Calculated with optB88-vdW in CP2K, the effective hole mass and minimum direct gap of 11 crystals that contain aluminium are listed here. The structures used here had been relaxed with PBEsol. Unlike the other columns, mean atomic mass is taken from the formula, not calculated.

```json
[
  {"crystal": "Sc2AlN3", "structure": "I4/mmm", "mean atomic mass (u)": 26, "hole mass (mₑ)": 0.3, "minimum direct gap (eV)": 0.423},
  {"crystal": "Al5Sb3As2", "structure": "I-4m2", "mean atomic mass (u)": 65, "hole mass (mₑ)": 0.2, "minimum direct gap (eV)": 0.924},
  {"crystal": "Al5InSb6", "structure": "P31m", "mean atomic mass (u)": 82, "hole mass (mₑ)": 0.2, "minimum direct gap (eV)": 0.978},
  {"crystal": "Al2In3BN6", "structure": "Cm", "mean atomic mass (u)": 41, "hole mass (mₑ)": 0.6, "minimum direct gap (eV)": 1.024},
  {"crystal": "Al2GaInBN5", "structure": "R3m", "mean atomic mass (u)": 32, "hole mass (mₑ)": 0.7, "minimum direct gap (eV)": 1.140},
  {"crystal": "Al2GaAs3", "structure": "Imm2", "mean atomic mass (u)": 58, "hole mass (mₑ)": 0.2, "minimum direct gap (eV)": 1.365},
  {"crystal": "Al5InAs6", "structure": "P31m", "mean atomic mass (u)": 58, "hole mass (mₑ)": 0.3, "minimum direct gap (eV)": 1.575},
  {"crystal": "Al5As2P3", "structure": "I-4m2", "mean atomic mass (u)": 38, "hole mass (mₑ)": 0.3, "minimum direct gap (eV)": 1.825},
  {"crystal": "Sc3Al2BN6", "structure": "Cm", "mean atomic mass (u)": 24, "hole mass (mₑ)": 1.3, "minimum direct gap (eV)": 2.518},
  {"crystal": "KAlSiO4", "structure": "P6_3", "mean atomic mass (u)": 23, "hole mass (mₑ)": 2.0, "minimum direct gap (eV)": 4.586},
  {"crystal": "LiAlO2", "structure": "P4_12_12", "mean atomic mass (u)": 16, "hole mass (mₑ)": 2.6, "minimum direct gap (eV)": 4.811}
]
```

Broadly, effective hole mass falls as mean atomic mass rises. Al2In3BN6 and Sc2AlN3 go against this tendency. The mean atomic mass of Al2In3BN6 is 41 u and that of Sc2AlN3 is 26 u, but the effective hole mass of Al2In3BN6, 0.6 mₑ, is larger than that of Sc2AlN3, 0.3 mₑ.